Films with (010) faces that contain oxygen and their calculated mean nearest-neighbour distance, ionisation energy and electron affinity

The following table contains mean nearest-neighbour distance, ionisation energy and electron affinity for 13 films with (010) faces that contain oxygen. The values were calculated with Quantum ESPRESSO 7.5 at the PBEsol level.

```
crystal,crystal structure,film,mean nearest-neighbour distance (Å),ionisation energy (eV),electron affinity (eV)
Na2LiN3O6(010),Imm2,5.1 Å,1.53,5.027,2.7
Al2SiGeO7(010),Cm,7.8 Å,1.72,7.413,4.5
Y2Si2O7(010),P2_1/c,5.4 Å,1.73,6.237,2.5
SiGeO4(010),P2_1/c,4.3 Å,1.74,8.694,5.5
Al4CO4(010),Cmc2_1,8.6 Å,1.77,5.564,5.0
TiO2(010),Pbcn,8.2 Å,1.84,7.192,4.5
Y2HfSiO7(010),Cm,9.2 Å,1.85,5.730,1.8
Ta2O5(010),Pmmn,19.5 Å,1.93,5.640,4.7
LiYO2(010),P2_1/c,15.2 Å,1.97,4.563,1.5
ZrTiPb2O6(010),Amm2,4.0 Å,1.98,5.004,3.7
RbKCu2O4(010),Amm2,7.0 Å,2.02,3.778,3.6
Ba2LaSbO6(010),C2/m,12.1 Å,2.16,4.936,2.7
LaYO3(010),C2/m,7.6 Å,2.22,4.198,1.4
```

Of all entries, the mean nearest-neighbour distance is largest for LaYO3(010) (2.22 Å) and smallest for Na2LiN3O6(010) (1.53 Å). Crystals with a larger mean nearest-neighbour distance tend to have a lower ionisation energy. This tendency is not followed by TiO2(010) and Na2LiN3O6(010). Although TiO2(010) has the larger mean nearest-neighbour distance (1.84 Å against 1.53 Å), its ionisation energy is higher (7.192 eV against 5.027 eV).